The table lists the substitution energy and change in volume per atom of 9 lead-doped crystals, calculated with PBE+D3(BJ) in GPAW.

| crystal | crystal structure | defect | substitution energy (eV) | change in volume (%) |
|---|---|---|---|---|
| GaTe | P-6m2 | Pb-doped, cell of 32 atoms | 1.3 | 2.0 |
| AlGa5As6 | P3m1 | Pb-doped, cell of 36 atoms | 1.6 | 2.6 |
| BiSBr | Pnma | Pb-doped, cell of 24 atoms | 0.9 | -0.4 |
| InS | P6_3/mmc | Pb-doped, cell of 32 atoms | 1.4 | 1.4 |
| BiSe | P-3m1 | Pb-doped, cell of 36 atoms | -0.3 | -0.3 |
| GaIn3Te2Se2 | P3m1 | Pb-doped, cell of 32 atoms | 1.1 | 1.2 |
| GaS | P6_3/mmc | Pb-doped, +1% biaxial strain in the (0001) plane, cell of 32 atoms | 2.1 | 0.9 |
| BiTe | P-3m1 | Pb-doped, cell of 36 atoms | -0.1 | 0.2 |
| VSbS4 | P-6m2 | Pb-doped, cell of 24 atoms | 0.6 | -2.0 |

The change in volume per atom ranges from -2.0 % for Pb-doped VSbS4 to 2.6 % for Pb-doped AlGa5As6. A higher substitution energy usually goes together with a larger change in volume per atom in this table.

This does not hold for Pb-doped GaS and Pb-doped GaTe: Pb-doped GaS has the higher substitution energy of the two, 2.1 eV compared with 1.3 eV, while its change in volume per atom of 0.9 % is smaller than the 2.0 % of Pb-doped GaTe. Averaged over the 4 crystals that contain gallium, the change in volume per atom is 1.7 %, compared with -0.2 % for the remaining crystals. Here the defects carry no charge, and the energies are calculated for atoms exchanged with the pure elements.